Computed maximum shift of a host atom, maximum gap near the Fermi level and outward shift of the neighbours of oxygen vacancies

For 9 oxygen vacancies, the maximum shift of a host atom, maximum gap near the Fermi level and outward shift of the neighbours given here were computed at the PBE level using VASP 6.6.1.

| crystal | crystal structure | defect | max. shift of a host atom (Å) | max. gap near the Fermi level (eV) | mean outward shift of neighbours (Å) |
|---|---|---|---|---|---|
| GePbO4 | Cmmm | O vacancy (3-fold site), cell of 23 atoms | 0.3 | 0.23 | 0.2 |
| WMoO6 | P4mm | O vacancy (next to 1 Mo), cell of 31 atoms | 0.5 | 0.37 | 0.5 |
| Mg2Zn3O5 | R3m | O vacancy (site 5 of 5), cell of 29 atoms | 0.3 | 0.91 | −0.1 |
| MgZnO2 | Cm | O vacancy (site 8 of 8), cell of 31 atoms | 0.3 | 1.41 | −0.1 |
| Be4TeO7 | F-43m | O vacancy (4-fold site), cell of 47 atoms | 0.0 | 2.31 | 0.0 |
| Cd2SeSO8 | Pm | O vacancy (site 2 of 6), cell of 23 atoms | 0.4 | 2.41 | −0.2 |
| Bi2Se3O10 | C2/c | O vacancy (site 2 of 5), cell of 29 atoms | 0.4 | 3.19 | −0.3 |
| MgSiO3 | C2/m | O vacancy (next to 1 Si), cell of 29 atoms | 0.2 | 3.22 | −0.2 |
| ZrSiO4 | F-43m | O vacancy, cell of 23 atoms | 0.3 | 3.22 | −0.3 |

The outward shifts of the neighbours and maximum gaps near the Fermi level broadly run against each other: where the outward shift of the neighbours is larger, the maximum gap near the Fermi level is mostly smaller. One departure concerns the O vacancy in Be4TeO7 and the O vacancy in Mg2Zn3O5. The outward shift of the neighbours is 0.0 Å for the O vacancy in Be4TeO7 and −0.1 Å for the O vacancy in Mg2Zn3O5, while the maximum gap near the Fermi level is 2.31 eV and 0.91 eV respectively, so the maximum gap near the Fermi level of the O vacancy in Be4TeO7 is larger despite the larger outward shift of the neighbours.